We calculate the mean nearest-neighbour distance and density of 8 crystals of three elements with PET-OMAD-S, using UPET, and collect the results below. The formula alone sets the mean atomic mass, so this column is not a calculated result.

```
crystal	structure	mean nearest-neighbour distance (Å)	mean atomic mass (u)	density (g/cm³)
InAuS3	Cc	2.384	81.59	5.8
Ga2SbAs	Pmn2_1	2.498	84.03	5.5
NbPS	Immm	2.452	51.98	5.5
NbAg3S4	P-43m	2.395	68.09	4.3
Mg5Te3Se2	I-4m2	2.671	66.23	3.6
ZnCN2	I-42d	1.414	26.35	3.4
Li8SO3	Pm-3m	2.090	11.30	1.9
K3Li5S4	P-43m	2.721	23.35	1.7
```

K3Li5S4 tops the table in mean nearest-neighbour distance with 2.721 Å. ZnCN2 sits at the bottom with 1.414 Å. These results do not tie the mean nearest-neighbour distance to the mean atomic mass in any consistent way.